### Computed density of states near the Fermi level, distance to the site's neighbours and change in volume per atom for a set of point defects in crystals that contain tungsten

Calculations with PBEsol in VASP provided the density of states near the Fermi level, distance to the site's neighbours and change in volume per atom of 7 point defects in crystals that contain tungsten, which are presented in the following table.

\begin{tabular}{lrrrrr}
\hline
crystal & crystal structure & defect & DOS within 0.4 eV of the Fermi level (states/eV per atom) & mean distance to neighbours (Å) & change in volume (\%) \\
\hline
FeW3 & Fm-3m & Ru-doped, cell of 32 atoms & 0.817 & 2.67 & -0.508 \\
WN & WC type & 25\% Mo & 0.504 & 2.19 & -0.378 \\
ZrAl6W & C2/m & 2.78\% Sn, +1\% biaxial strain in the (001) plane & 0.315 & 2.91 & 0.377 \\
W2B & I4/mcm & 25\% C & 0.556 & 2.36 & -0.914 \\
WMo3N4 & P-3m1 & Ru-doped, cell of 32 atoms & 0.426 & 2.22 & -0.081 \\
CrWN2 & Pmm2 & 12.5\% Nb, −1.6\% biaxial strain in the (001) plane & 0.592 & 2.13 & 0.195 \\
WMoN2 & Pmn2\_1 & 6.25\% O & 0.425 & 2.22 & 0.313 \\
\hline
\end{tabular}

The data suggest an inverse tendency: where the density of states near the Fermi level is higher, the change in volume per atom is usually smaller. One departure from the trend concerns CrWN2 with 12.5% Nb and WN with 25% Mo. With 0.592 states/eV per atom against 0.504 states/eV per atom, CrWN2 with 12.5% Nb has the higher density of states near the Fermi level, but its change in volume per atom (0.195 %) is larger than that of WN with 25% Mo (-0.378 %). Of all entries, ZrAl6W with 2.78% Sn has the largest change in volume per atom and W2B with 25% C the smallest change in volume per atom, at 0.377 % and -0.914 % respectively.